## Crystals of space group P4/mmm and their calculated Fermi velocity, net spin moment per atom and degree of spin polarisation near the Fermi level

The table below lists the Fermi velocity, net spin moment per atom and degree of spin polarisation near the Fermi level of 9 crystals of space group P4/mmm, all calculated with BLYP in SIESTA 5.4.2. The geometries were taken from an earlier relaxation with PBE.

| crystal | mean Fermi velocity (×10⁵ m/s) | net moment per atom (μB) | degree of spin polarisation (%) |
|---|---|---|---|
| Al2CoCu | 5.42 | 0.1 | 1.59 |
| AlCo2Ir | 2.69 | 0.6 | 3.89 |
| Al2CoNi | 4.51 | 0.1 | 13.43 |
| Al2CoPt | 6.16 | 0.2 | 15.41 |
| Al2CoIr | 4.06 | 0.1 | 17.22 |
| In2CoNi | 4.31 | 0.2 | 23.51 |
| Fe2CoPd | 3.38 | 1.9 | 61.27 |
| Fe2CoNi | 3.10 | 1.8 | 68.47 |
| CoNiPd2 | 2.19 | 0.8 | 82.94 |

There is a general tendency for the net spin moment per atom to be larger in crystals whose degree of spin polarisation near the Fermi level is higher. The tendency does not hold for every pair. Al2CoIr has the higher degree of spin polarisation near the Fermi level (17.22 % against 3.89 % for AlCo2Ir), yet its net spin moment per atom of 0.1 μB is smaller than that of AlCo2Ir, at 0.6 μB. Among the entries, CoNiPd2 has the highest degree of spin polarisation near the Fermi level at 82.94 %, while Al2CoCu has the lowest, at 1.59 %. Averaged over the 5 entries that contain aluminium, the degree of spin polarisation near the Fermi level is 10.31 %, compared with 59.05 % for the rest.